This table holds minimum optical phonon frequency, density and maximum zone-centre phonon frequency without LO shift for 9 crystals of three elements. The values come from PBE+D3(BJ) calculations run in CP2K.

```
crystal	structure	min. optical phonon at Γ (cm⁻¹)	density (g/cm³)	max. phonon at Γ, no LO shift (cm⁻¹)
AlAgSe2	I-42d	19.4	4.97	361.8
ZnSiN2	P3m1	160.1	4.79	1008.6
Rb4PBr	P-6m2	36.8	3.38	150.9
GeSn5N8	Pm	-101.2	5.78	776.2
K8Te3Se	Pm-3m	57.2	2.54	149.1
LiBiCl4	C2/m	66.3	3.89	269.3
ZnPbTe2	P-4m2	25.0	5.93	162.1
Ag2HN	R3m	-391.4	7.29	3103.4
InCuO2	P6_3/mmc	33.0	6.17	695.5
```

In most pairs, the crystal with the higher minimum optical phonon frequency has the lower density. ZnSiN2 and Rb4PBr go against this. The minimum optical phonon frequency is 160.1 cm⁻¹ for ZnSiN2 and 36.8 cm⁻¹ for Rb4PBr, while the density is 4.79 g/cm³ for ZnSiN2 and 3.38 g/cm³ for Rb4PBr, so ZnSiN2 has the higher density despite its higher minimum optical phonon frequency. Another case that does not fit is InCuO2 compared with AlAgSe2. With 33.0 cm⁻¹, InCuO2 has a higher minimum optical phonon frequency than AlAgSe2 with 19.4 cm⁻¹, and still the density of InCuO2 (6.17 g/cm³) is higher than that of AlAgSe2 (4.97 g/cm³). A quick reading aid for the table: negative entries are imaginary frequencies, and any such mode shows that the structure is not stable as given.